The table below lists the density of states near the Fermi level and Fermi velocity of 12 elemental crystals, calculated with PW91 in FLEUR MaX-R8.1. All geometries come from an earlier relaxation with PBE.

| crystal | structure | DOS within 0.2 eV of the Fermi level (states/eV per atom) | mean Fermi velocity (×10⁵ m/s) |
|---|---|---|---|
| Ag | fcc | 0.27 | 13.91 |
| Au | fcc | 0.29 | 13.31 |
| Cd | hcp | 0.34 | 11.35 |
| Cu | fcc | 0.31 | 10.86 |
| Cu | I4/mmm | 0.32 | 10.72 |
| Cu | P6_3/mmc | 0.32 | 9.74 |
| Cu | hcp | 0.33 | 9.56 |
| Ru | hcp | 0.81 | 6.73 |
| Rh | fcc | 1.37 | 5.87 |
| Zr | hcp | 1.04 | 2.85 |
| Ti | hcp | 1.10 | 2.71 |
| Sc | hcp | 2.01 | 2.32 |

By and large, Fermi velocity decreases as density of states near the Fermi level increases across these crystals. One exception: Cd has the higher density of states near the Fermi level (0.34 states/eV per atom against 0.32 states/eV per atom for Cu (P6_3/mmc)), yet its Fermi velocity (11.35 ×10⁵ m/s) is higher than that of Cu (P6_3/mmc) (9.74 ×10⁵ m/s). The highest Fermi velocity in the table belongs to Ag (13.91 ×10⁵ m/s), the lowest to Sc (2.32 ×10⁵ m/s).